### Crystals of three elements: band gap and maximum zone-centre phonon frequency without LO shift

The band gap and maximum zone-centre phonon frequency without LO shift of 9 crystals of three elements were computed at the r2SCAN level with VASP. The table below collects the results.

| crystal | band gap (eV) | max. phonon at Γ, no LO shift (cm⁻¹) |
|---|---|---|
| RbSnBr3 (cubic perovskite) | 0.6 | 44.4 |
| SnPbSe2 (Pmm2) | 0.0 | 104.2 |
| BaAg2Se2 (I4/mmm) | 1.2 | 165.5 |
| TiAlCo2 (P4/mmm) | 0.0 | 402.6 |
| Al4Ni3Rh (P4/mmm) | 0.0 | 405.6 |
| KLaO2 (R-3m) | 4.3 | 420.5 |
| Al4AsP3 (P-4m2) | 1.7 | 469.6 |
| Sc3C2I (P-3m1) | 0.6 | 586.1 |
| SrRu2O6 (P-31m) | 0.0 | 666.0 |

SrRu2O6 had the highest maximum zone-centre phonon frequency without LO shift in the table (666.0 cm⁻¹), and RbSnBr3 had the lowest maximum zone-centre phonon frequency without LO shift (44.4 cm⁻¹). The maximum zone-centre phonon frequency without LO shift showed no clear dependence on band gap across the table.